# Crystals that contain selenium: maximum zone-centre phonon frequency without LO shift, Poisson's ratio and mean nearest-neighbour distance

Below, the table shows the maximum zone-centre phonon frequency without LO shift, Poisson's ratio and mean nearest-neighbour distance of 6 crystals that contain selenium, as we calculate them with LDA in SIESTA. We do not calculate the mean atomic mass. We take it from the formula of each crystal.

```
crystal            max. phonon at Γ, no LO shift (cm⁻¹)  mean atomic mass (u)  Poisson's ratio  mean nearest-neighbour distance (Å)
Pb8Se7S (Pmmm)                                      186                140.15           0.2701                                 3.01
HfSe2 (CdI2 type)                                   220                112.14           0.2036                                 2.64
MoSe2 (P6_3/mmc)                                    352                 84.63           0.2220                                 2.53
AlGaSe3 (R-3)                                       322                 66.72           0.3346                                 2.51
Ga2TeSe (P-6m2)                                     304                 86.50           0.2599                                 2.49
LiAl2AgSe4 (I-4)                                    378                 60.58           0.3513                                 2.43
```

The mean atomic mass and the mean nearest-neighbour distance mostly rise together: a higher mean atomic mass usually comes with a larger mean nearest-neighbour distance. The trend breaks for Ga2TeSe and MoSe2. Although the mean atomic mass of Ga2TeSe is higher (86.50 u, compared with 84.63 u for MoSe2), the mean nearest-neighbour distance of Ga2TeSe is smaller (2.49 Å, compared with 2.53 Å). Pb8Se7S has the largest mean nearest-neighbour distance in the table (3.01 Å), and LiAl2AgSe4 has the smallest mean nearest-neighbour distance (2.43 Å).